## Mean nearest-neighbour distance, maximum zone-centre phonon frequency without LO shift, bulk modulus and formation energy for a set of crystals that contain germanium

Below, 11 crystals that contain germanium are compared by their mean nearest-neighbour distance, maximum zone-centre phonon frequency without LO shift, bulk modulus and formation energy. Every entry is a calculated result, obtained with PET-OMat-S in UPET 0.3.1. Such calculations do not establish that the crystals can be made. Some of them have been described only on paper.

| crystal | structure | mean nearest-neighbour distance (Å) | max. phonon at Γ, no LO shift (cm⁻¹) | bulk modulus (GPa) | formation energy (eV/atom) |
|---|---|---|---|---|---|
| Ge2SnN4 | Cc | 1.881 | 813.90 | 145.7 | 0.106 |
| MgGeN2 | I-42d | 1.942 | 708.54 | 143.5 | -0.608 |
| HfSi5Ge2C4 | Pmm2 | 2.053 | 720.46 | 131.0 | 0.127 |
| Ni2SiGe | Pm | 2.363 | 391.32 | 148.4 | -0.322 |
| Si13Ge | R3m | 2.368 | 502.39 | 84.7 | 0.004 |
| Al2Ni7Ge2 | P-6m2 | 2.371 | 390.31 | 158.1 | -0.362 |
| Pd8Si3Ge | Pm | 2.442 | 389.80 | 161.6 | -0.650 |
| VPdSiGe | Pm | 2.492 | 383.11 | 136.9 | -0.319 |
| Ti3TaSi4Ge4 | C2 | 2.568 | 387.24 | 134.7 | -0.450 |
| Ge2SeS | P4/mmm | 2.781 | 136.30 | 68.7 | -0.188 |
| GeBi2Te2Se2 | R-3m | 2.960 | 165.31 | 48.9 | -0.048 |

The maximum zone-centre phonon frequency without LO shift ranges from 136.30 cm⁻¹ for Ge2SeS to 813.90 cm⁻¹ for Ge2SnN4. In general, the mean nearest-neighbour distance falls as the maximum zone-centre phonon frequency without LO shift rises, though not in every case. The tendency does not hold for HfSi5Ge2C4 and MgGeN2. Of the two, HfSi5Ge2C4 has the higher maximum zone-centre phonon frequency without LO shift, at 720.46 cm⁻¹ compared with 708.54 cm⁻¹. Its mean nearest-neighbour distance, however, is larger: 2.053 Å compared with 1.942 Å.